Distance to the site's neighbours and change in volume per atom of molybdenum-doped crystals

This page collects distance to the site's neighbours and change in volume per atom for 10 molybdenum-doped crystals. All values come from EAM calculations in LAMMPS 22 Jul 2025.

\begin{tabular}{lrrrr}
\hline
crystal & crystal structure & defect & mean distance to neighbours (Å) & change in volume (\%) \\
\hline
Ti & hcp & Mo-doped, +1.6\% biaxial strain in the (0001) plane, cell of 36 atoms & 2.93 & -0.076 \\
Ta & bcc & Mo-doped, cell of 32 atoms & 2.87 & -0.486 \\
W & Pm-3n & Mo-doped, cell of 32 atoms & 2.85 & 0.022 \\
ZrNi5 & F-43m & Mo-doped, cell of 24 atoms & 2.75 & -0.442 \\
Co3W & P6\_3/mmc & Mo-doped, cell of 24 atoms & 2.60 & 2.418 \\
Cu & fcc & Mo-doped, cell of 27 atoms & 2.59 & 1.425 \\
Fe2Co3Ni3 & P-4m2 & Mo-doped, cell of 32 atoms & 2.56 & 1.048 \\
Fe & bcc & Mo-doped, cell of 32 atoms & 2.53 & 0.839 \\
ZrFe2 & cubic Laves & Mo-doped, cell of 24 atoms & 2.49 & 1.970 \\
TaCo2 & cubic Laves & Mo-doped, cell of 24 atoms & 2.47 & 2.319 \\
\hline
\end{tabular}

Mo-doped Ti shows the largest distance to the site's neighbours in the table, at 2.93 Å, while Mo-doped TaCo2 has the smallest, at 2.47 Å. Most crystals that have a larger change in volume per atom show a smaller distance to the site's neighbours.

One departure is seen for Mo-doped Co3W, whose change in volume per atom of 2.418 % is larger than the 0.839 % of Mo-doped Fe, while its distance to the site's neighbours of 2.60 Å is larger than the 2.53 Å of Mo-doped Fe. For the 3 crystals that contain iron, the mean distance to the site's neighbours is 2.53 Å. For all others it is 2.72 Å.